Using PBE as implemented in CP2K, the substitution energy and density of states near the Fermi level of 13 platinum-doped crystals were calculated. The results are shown below.

| crystal | crystal structure | defect | substitution energy (eV) | DOS within 0.4 eV of the Fermi level (states/eV per atom) |
|---|---|---|---|---|
| HfIr3 | Cu3Au type | Pt-doped, cell of 32 atoms | -0.493 | 0.69 |
| LaRu2Si2 | I4/mmm | Pt-doped, cell of 25 atoms | -0.805 | 0.45 |
| Al4CuRu | P4/nmm | Pt-doped, cell of 24 atoms | -1.714 | 0.42 |
| CaRh2 | cubic Laves | Pt-doped, cell of 24 atoms | -0.971 | 1.00 |
| Ru | fcc | Pt-doped, cell of 27 atoms | -0.351 | 1.05 |
| AlNiCu | P3m1 | Pt-doped, cell of 27 atoms | -0.775 | 0.60 |
| CoNi3Si8 | Pm-3m | Pt-doped, cell of 24 atoms | 0.094 | 0.22 |
| PdPb2 | I4/mcm | Pt-doped, cell of 24 atoms | 0.082 | 0.48 |
| ZnPd | P4/mmm | Pt-doped, cell of 32 atoms | -0.001 | 0.24 |
| SrZrGa4Pd4 | P4mm | Pt-doped, cell of 30 atoms | -0.468 | 0.58 |
| ScAuGe | P6_3mc | Pt-doped, cell of 36 atoms | -1.116 | 0.20 |
| LaNi2 | cubic Laves | Pt-doped, cell of 24 atoms | -1.330 | 0.68 |
| AuSb2 | Pa-3 | Pt-doped, cell of 24 atoms | -0.957 | 0.43 |

Pt-doped Ru shows the highest density of states near the Fermi level in the table (1.05 states/eV per atom), while the lowest belongs to Pt-doped ScAuGe (0.20 states/eV per atom). No clear connection between the density of states near the Fermi level and the substitution energy can be seen among these crystals. All defects here are neutral. Their energies refer to atoms exchanged with the pure elements.